The table below lists the mean nearest-neighbour distance and surface energy of 10 films that contain tellurium, calculated at the PET-OMat-S level with UPET 0.3.1.

```
crystal          crystal structure    film  mean nearest-neighbour distance (Å)  surface energy (J/m²)
VCr2Te4(001)                  C2/m   6.1 Å                                 2.59                  0.559
YCuTe2(11-20)                 P3m1   6.4 Å                                 2.69                  0.458
Fe2TeSe(11-20)               P-6m2   4.0 Å                                 2.49                  0.083
Ge2Sb2Te5(010)                  Cm  12.0 Å                                 2.82                  0.071
ZrMoTe8(100)                  P422  19.7 Å                                 2.87                  0.111
Zn2HgTe3(11-20)               P3m1   8.8 Å                                 2.67                  0.150
Cu2SnTe3(100)                 Imm2   6.5 Å                                 2.59                  0.302
Mg4Te3Se(010)                   Cm   4.5 Å                                 2.64                  0.262
Na2Te(311)            antifluorite   8.7 Å                                 2.95                  0.418
PbTe(110)                rock salt  13.9 Å                                 3.10                  0.210
```

The largest mean nearest-neighbour distance in the table is found for PbTe(110), at 3.10 Å, and the smallest for Fe2TeSe(11-20), at 2.49 Å. No systematic connection between the surface energy and the mean nearest-neighbour distance is apparent in these data.